This table collects 13 sheets that contain iron together with their net spin moment per atom and density of states near the Fermi level. The values come from calculations with LDA, run in GPAW. A different method, rev-vdW-DF2, was used earlier to relax the crystal structures.

| crystal | form | net moment per atom (μB) | DOS within 0.2 eV of the Fermi level (states/eV per atom) |
|---|---|---|---|
| FeBr2 | turned 180°, Br over Br | 1.333 | 1.24 |
| FeCl2 | 4 layers | 1.333 | 0.94 |
| FeI2 | single layer | 1.331 | 1.26 |
| FeClO | single layer | 1.238 | 1.21 |
| Fe2AsI | 2 layers | 1.182 | 0.64 |
| Fe2AsCl | 4 layers | 1.151 | 0.52 |
| FeTe | 4 layers | 0.973 | 0.85 |
| FeCuCl4 | single layer | 0.833 | 0.60 |
| VFe2Se4 | single layer | 0.823 | 0.87 |
| MnFeP2S6 | 2 layers | 0.789 | 0.87 |
| FeCuI4 | 2 layers | 0.759 | 1.02 |
| VFeBr6 | 2 layers | 0.746 | 1.49 |
| Ga2FeS4 | 2 layers | 0.525 | 0.67 |

Of all the crystals in the table, VFeBr6 has the highest density of states near the Fermi level, 1.49 states/eV per atom, and Fe2AsCl has the lowest, 0.52 states/eV per atom. If you compare the density of states near the Fermi level with the net spin moment per atom, no clear pattern shows up in this table.